# Calculated volume per atom, minimum optical phonon frequency, formation energy and maximum zone-centre phonon frequency without LO shift for crystals of space group Amm2

For 9 crystals of space group Amm2, the table gives volume per atom, minimum optical phonon frequency, formation energy and maximum zone-centre phonon frequency without LO shift. Everything in it was computed with PET-MAD-S 1.6 in UPET.

| crystal | volume per atom (Å³) | min. optical phonon at Γ (cm⁻¹) | formation energy (eV/atom) | max. phonon at Γ, no LO shift (cm⁻¹) |
|---|---|---|---|---|
| Zr5Hf5Pt6 | 19.6 | -31.9 | -0.905 | 257 |
| BeCd2 | 19.0 | 32.2 | 0.298 | 459 |
| Al2W2BC | 11.3 | 58.7 | 0.151 | 591 |
| TiTaAl2 | 16.3 | 60.7 | -0.369 | 328 |
| Ta2Nb3C2N3 | 11.1 | 77.2 | -1.013 | 604 |
| TaWMoN3 | 10.3 | 93.8 | -0.654 | 542 |
| PtRu2W | 14.5 | 101.2 | -0.100 | 206 |
| ZrTi2WSi8 | 14.6 | 110.6 | -0.421 | 459 |
| TiVSi4 | 13.4 | 173.3 | -0.430 | 475 |

The volume per atom ranges from 10.3 Å³ for TaWMoN3 up to 19.6 Å³ for Zr5Hf5Pt6. Broadly, the crystals with a higher maximum zone-centre phonon frequency without LO shift are the ones with a smaller volume per atom, though there are exceptions. A case that breaks the pattern is BeCd2. Its maximum zone-centre phonon frequency without LO shift is higher than that of PtRu2W (459 cm⁻¹ vs. 206 cm⁻¹), and still its volume per atom is larger, 19.0 Å³ against 14.5 Å³ for PtRu2W.

In the table, a frequency with a minus sign is an imaginary frequency. Where one shows up, the structure is not stable in the form it was computed in.